The following table holds the electron affinity and minimum direct gap of 11 films with (11-20) faces. The values come from calculations in VASP 6.6.1 with HSEsol. The structures used here come from a prior relaxation with PBEsol.

| crystal | crystal structure | film | electron affinity (eV) | minimum direct gap (eV) |
|---|---|---|---|---|
| Al2AsP(11-20) | R3m | 7.9 Å | 4.2 | 2.242 |
| Na2HCl(11-20) | – | 7 Å, Cl at the surface | 1.3 | 4.273 |
| GaAlSb2(11-20) | R3m | 8.7 Å | 3.9 | 1.585 |
| AlBSbAs(11-20) | R3m | 3.8 Å | 3.8 | 1.999 |
| Al2InAsP2(11-20) | P3m1 | 6.0 Å | 4.8 | 1.188 |
| Si3Sn(11-20) | R3m | 4.0 Å, H-capped | 2.8 | 2.702 |
| Ca2SF2(11-20) | – | 10 Å, Ca at the surface | 1.2 | 4.010 |
| AlInSbAs(11-20) | R3m | 4.3 Å | 3.5 | 2.269 |
| SiGeSn2(11-20) | R3m | 4.3 Å, H-capped | 3.0 | 2.561 |
| Al2InP3(11-20) | P3m1 | 5.9 Å | 4.9 | 1.263 |
| Al5As2P3(11-20) | R3m | 3.9 Å | 3.6 | 2.898 |

The electron affinity and the minimum direct gap tend to move in opposite directions: where the electron affinity is larger, the minimum direct gap is mostly smaller. Al5As2P3(11-20) and SiGeSn2(11-20) depart from this tendency. The electron affinity of Al5As2P3(11-20) is larger (3.6 eV against 3.0 eV), but its minimum direct gap is larger (2.898 eV against 2.561 eV). The 7 crystals that contain aluminium have a mean electron affinity of 4.1 eV, the others a mean of 2.1 eV. Al2InP3(11-20) shows the largest electron affinity in the table, 4.9 eV. The smallest electron affinity, 1.2 eV, belongs to Ca2SF2(11-20).